Below are 11 films with (001) faces with their electron affinity, minimum direct gap and ionisation energy. All values are calculated: PBE, run in VASP 6.6.1. All structures had been relaxed with PBEsol first.

```
crystal       crystal structure                     film  electron affinity (eV)  minimum direct gap (eV)  ionisation energy (eV)
HfO2(001)                rutile                    6.4 Å                   2.238                    4.289                    6.49
La2O3(001)                P-3m1                   18.1 Å                   1.468                    4.040                    5.46
ZrGeO4(001)              I4_1/a                    7.9 Å                   3.527                    3.970                    7.48
ScTaO4(001)                C2/m                   13.0 Å                   3.131                    3.758                    6.68
MgS(001)                      –  10 Å, Mg at the surface                   2.614                    3.336                    5.56
Mg2ZnO3(001)             I4/mmm                   19.0 Å                   2.211                    3.203                    4.40
SiGeN2O(001)               P2_1                    9.6 Å                   3.756                    2.958                    6.46
Al4GeO8(001)               C2/m                    7.6 Å                   4.767                    1.853                    6.62
SnO2(001)              P4_2/mnm                    8.0 Å                   5.779                    0.638                    6.41
Sc2InN3(001)               Immm                   19.2 Å                   3.217                    0.454                    3.67
SnTe(001)             rock salt                   15.7 Å                   3.785                    0.248                    4.03
```

Of all entries, SnO2(001) has the largest electron affinity (5.779 eV) and La2O3(001) the smallest (1.468 eV). Where the minimum direct gap is larger, the electron affinity is mostly smaller. One exception: ZrGeO4(001) has a larger minimum direct gap than Mg2ZnO3(001), 3.970 eV against 3.203 eV, but its electron affinity is larger, 3.527 eV against 2.211 eV. Compare La2O3(001) and ZrGeO4(001): minimum direct gap 4.040 eV and 3.970 eV, nearly equal. Electron affinity 1.468 eV and 3.527 eV, clearly apart.